Logged here are 9 crystals that contain bromine with their band gap, maximum zone-centre phonon frequency without LO shift, volume per atom and formation energy, computed at the PBEsol level using Quantum ESPRESSO 7.5.

| crystal | band gap (eV) | max. phonon at Γ, no LO shift (cm⁻¹) | volume per atom (Å³) | formation energy (eV/atom) |
|---|---|---|---|---|
| Tl3SbBr6 (Fm-3m) | 0.56 | 171 | 38.120 | -0.752 |
| Cs2IBrO6 (Cm) | 3.08 | 787 | 19.639 | -0.914 |
| Cd3Br4F2 (I4/mmm) | 1.70 | 477 | 29.708 | -1.234 |
| CsPbBr3 (Pnma) | 2.76 | 148 | 36.663 | -1.441 |
| Sr2BBrN2 (R-3m) | 2.41 | 1734 | 21.125 | -1.498 |
| SrCaAsBr (P4/mmm) | 0.00 | 174 | 28.351 | -1.556 |
| LiBr (zinc blende) | 4.86 | 292 | 24.470 | -1.664 |
| RbBr (zinc blende) | 4.16 | 92 | 55.809 | -1.756 |
| Li5BrCl4 (Immm) | 5.50 | 375 | 16.963 | -1.840 |

By and large, the volume per atom falls as the maximum zone-centre phonon frequency without LO shift rises. Crystals whose maximum zone-centre phonon frequency without LO shift is higher tend to have a volume per atom that is smaller. Compare Cd3Br4F2 and LiBr. Although Cd3Br4F2 has the higher maximum zone-centre phonon frequency without LO shift (477 cm⁻¹, with 292 cm⁻¹ for LiBr), its volume per atom is larger, at 29.708 Å³ against 24.470 Å³. The highest maximum zone-centre phonon frequency without LO shift in the table belongs to Sr2BBrN2 (1734 cm⁻¹), and the lowest to RbBr (92 cm⁻¹). Band gaps calculated with PBEsol are usually smaller than measured ones. A caution: some of these crystals exist only on paper, and calculations like these cannot show whether they can be made.